# Table of outward shift of the neighbours and maximum shift of a host atom for selenium vacancies in crystals that contain sulfur

Scope: 16 selenium vacancies in crystals that contain sulfur. Quantities: outward shift of the neighbours and maximum shift of a host atom. Method: r2SCAN+D3(BJ), run in VASP.

```
crystal,crystal structure,defect,mean outward shift of neighbours (Å),max. shift of a host atom (Å)
HfSnSe3S,P3m1,"Se vacancy (site 3 of 3), cell of 23 atoms",0.064,0.064
HfSeS,P-3m1,"Se vacancy, cell of 23 atoms",0.050,0.050
Hf3SeS5,P3m1,"Se vacancy, cell of 35 atoms",0.049,0.049
NbMoSe2S2,P3m1,"Se vacancy (site 1 of 4), cell of 35 atoms",0.017,0.115
Hf2TeSe2S,P3m1,"Se vacancy (site 1 of 2), cell of 23 atoms",-0.006,0.031
TiMoSe2S2,P3m1,"Se vacancy (next to 3 Mo), cell of 23 atoms",-0.026,0.044
Mo4Se7S,P3m1,"Se vacancy (site 1 of 7), cell of 35 atoms",-0.026,0.054
WMoSe2S2,P3m1,"Se vacancy (site 4 of 4), cell of 35 atoms",-0.032,0.046
MoSeS,P-6m2,"Se vacancy, cell of 23 atoms",-0.050,0.062
TaWSe3S,P3m1,"Se vacancy (site 2 of 3), cell of 23 atoms",-0.051,0.058
W2SeS3,P3m1,"Se vacancy, cell of 23 atoms",-0.065,0.081
WMoSe3S,P3m1,"Se vacancy (site 2 of 3), cell of 23 atoms",-0.075,0.095
NbWSe2S2,P-6m2,"Se vacancy, cell of 23 atoms",-0.077,0.091
Bi3Sb3Se4S2,P3m1,"Se vacancy (site 1 of 4), cell of 35 atoms",-0.165,0.414
Ga4Se3S,P3m1,"Se vacancy (site 1 of 3), cell of 31 atoms",-0.185,0.191
Sb8Se5S7,Pm,"Se vacancy (site 3 of 5), cell of 39 atoms",-0.216,0.781
```

The extremes of outward shift of the neighbours are 0.064 Å for the Se vacancy in HfSnSe3S and -0.216 Å for the Se vacancy in Sb8Se5S7. As a rule, the outward shift of the neighbours is smaller for the crystals whose maximum shift of a host atom is larger. One exception is the Se vacancy in HfSnSe3S against the Se vacancy in WMoSe2S2: the Se vacancy in HfSnSe3S has the larger maximum shift of a host atom (0.064 Å against 0.046 Å), yet its outward shift of the neighbours is larger (0.064 Å against -0.032 Å). The comparison of the Se vacancy in NbMoSe2S2 with the Se vacancy in TaWSe3S gives another exception. The values of maximum shift of a host atom are 0.115 Å for the Se vacancy in NbMoSe2S2 and 0.058 Å for the Se vacancy in TaWSe3S, and those of outward shift of the neighbours are 0.017 Å and -0.051 Å. The maximum shift of a host atom of the Se vacancy in NbMoSe2S2 is thus larger, while its outward shift of the neighbours is larger. Mean outward shift of the neighbours: 0.039 Å for the 4 crystals that contain hafnium, -0.079 Å for the rest.